This entry gives the calculated density and lattice parameter a for 8 crystals of space group P-62m that contain copper, obtained with PBEsol in GPAW.

\begin{tabular}{lrr}
\hline
crystal & density (g/cm³) & a (Å) \\
\hline
Zr3Cu4Si2 & 7.1 & 6.302 \\
Zr3Ga2Cu4 & 7.8 & 6.422 \\
Zr3Cu4Ge2 & 8.0 & 6.367 \\
Zr3CuPd3Si2 & 8.2 & 6.627 \\
Zr3Cu4Pb2 & 9.7 & 6.639 \\
K5CuSe3 & 2.6 & 8.631 \\
CuRhAs & 9.4 & 6.480 \\
Zr3Cu3PdSi2 & 7.4 & 6.404 \\
\hline
\end{tabular}

The table reveals no clear link between the lattice parameter a and the density. No crystal here exceeds K5CuSe3 in lattice parameter a (8.631 Å), and none falls below Zr3Cu4Si2 (6.302 Å).